**Computed maximum zone-centre phonon frequency without LO shift, minimum optical phonon frequency and band gap of selected crystals of space group Amm2**

The table lists the maximum zone-centre phonon frequency without LO shift, minimum optical phonon frequency and band gap of 6 crystals of space group Amm2, calculated with GFN1-xTB in tblite.

```
crystal	max. phonon at Γ, no LO shift (cm⁻¹)	min. optical phonon at Γ (cm⁻¹)	band gap (eV)
AlB5P2N4	1341	-249.1	0.000
HfSi3C4	768	104.7	1.244
ZrSi3C4	745	115.4	1.216
TiSi3C4	734	161.8	0.965
Si3Ge4Sn	338	35.1	0.000
Ge7Sn	240	35.0	0.000
```

A higher minimum optical phonon frequency usually goes together with a larger band gap in this table. One exception is TiSi3C4. Its minimum optical phonon frequency is higher than that of HfSi3C4 (161.8 cm⁻¹ against 104.7 cm⁻¹), but its band gap, 0.965 eV, is smaller than that of HfSi3C4, 1.244 eV. Separating the 3 crystals that contain carbon from the others gives mean band gaps of 1.142 eV and 0.000 eV, respectively. For TiSi3C4 0.965 eV, ZrSi3C4 1.216 eV, HfSi3C4 1.244 eV, where only one element changes down its group, the band gap becomes larger at every step. Negative entries in the phonon table represent imaginary frequencies, which show that the structure is not stable in the form given.